**Crystals of space group I-43d: density and lattice parameter a**

The table lists the density and lattice parameter a of 11 crystals of space group I-43d, calculated with SevenNet-l3i5 in SevenNet. The mean atomic mass is taken from the formula, so it is not an output of the calculations.

```
crystal  density (g/cm³)  mean atomic mass (u)   a (Å)
Si3N4               3.41                 20.04  6.4870
Al                  2.52                 26.98  5.9738
Ge3N4               5.60                 39.13  6.8730
Ge3P4               4.11                 48.83  8.2068
Zr3P4               5.36                 56.80  7.8986
Sn3N4               6.23                 58.88  7.6013
Zn                  6.76                 65.38  5.7754
Zr3As4              6.99                 81.91  8.1685
Hf3N4               8.95                 84.50  7.5990
In                  6.96                114.82  6.9025
Sn                  6.97                118.71  6.9738
```

No clear connection between the density and the lattice parameter a can be seen in this table. The largest lattice parameter a belongs to Ge3P4, at 8.2068 Å, while Zn has the smallest, at 5.7754 Å.